### Calculated density of states near the Fermi level and work function for films with (100) faces

Below are density of states near the Fermi level and work function for 6 films with (100) faces. All numbers come from LDA calculations run in VASP. Geometries come from an earlier relaxation with PBE.

```
crystal	crystal structure	film	DOS within 0.2 eV of the Fermi level (states/eV per atom)	work function (eV)
Zr3Si2(100)	P4/mbm	3.6 Å	1.24	3.870
TiW2(100)	C2/m	7.8 Å	1.18	3.962
BaNiCuAs2(100)	I-4m2	8.4 Å	0.74	4.115
Na2Au3(100)	Immm	9.5 Å	0.19	4.226
CaBe2Ge2(100)	P4/nmm	8.1 Å	0.26	4.253
Co3Ni2Si10(100)	C2/m	11.0 Å	0.37	5.123
```

Between Zr3Si2(100) (3.870 eV) and Co3Ni2Si10(100) (5.123 eV) lies the whole spread of work function in this table. A higher density of states near the Fermi level tends to come with a smaller work function in this set. Not every pair fits. Co3Ni2Si10(100) has 0.37 states/eV per atom for the density of states near the Fermi level and Na2Au3(100) has 0.19 states/eV per atom, but the work function of Co3Ni2Si10(100) (5.123 eV) is larger than that of Na2Au3(100) (4.226 eV).